## Sheets that contain tellurium, computed ionisation energy and layer spacing

For 13 sheets that contain tellurium, the ionisation energy and layer spacing were calculated in GPAW with r2SCAN+D3(BJ). The results are tabulated here.

```
crystal                   form  ionisation energy (eV)  layer spacing (Å)
CdMoTeO6              2 layers                    8.30               9.02
Bi2TeSe2              2 layers                    5.81               9.96
HgPbTe2   parallel, Te over Hg                    5.43               8.57
Bi2Te2S    parallel, Te over S                    5.39              10.18
Bi2Te3                2 layers                    5.24              10.49
CrSiTe3               2 layers                    5.22               6.97
In2Te5                2 layers                    5.16               6.86
Ga5InTe6              2 layers                    5.14               8.58
MoTeSe                4 layers                    5.12               6.88
InTe                  3 layers                    5.12               8.92
GaTe                  3 layers                    4.96               8.52
HfTeSe                5 layers                    4.92               6.51
W2TeS3                2 layers                    4.42               6.27
```

For CdMoTeO6 the ionisation energy is 8.30 eV, the highest ionisation energy listed. For W2TeS3 it is 4.42 eV, the lowest ionisation energy listed. A larger layer spacing mostly goes with a higher ionisation energy in this table.

InTe has a larger layer spacing than CrSiTe3 (8.92 Å against 6.97 Å). Its ionisation energy is nevertheless lower: 5.12 eV against 5.22 eV. Bi2Te3 compared with CdMoTeO6 is an exception too. Although the layer spacing of Bi2Te3 is larger (10.49 Å against 9.02 Å), its ionisation energy is lower: 5.24 eV against 8.30 eV. Similar layer spacing, different ionisation energy: CdMoTeO6 with 9.02 Å and 8.30 eV, InTe with 8.92 Å and 5.12 eV.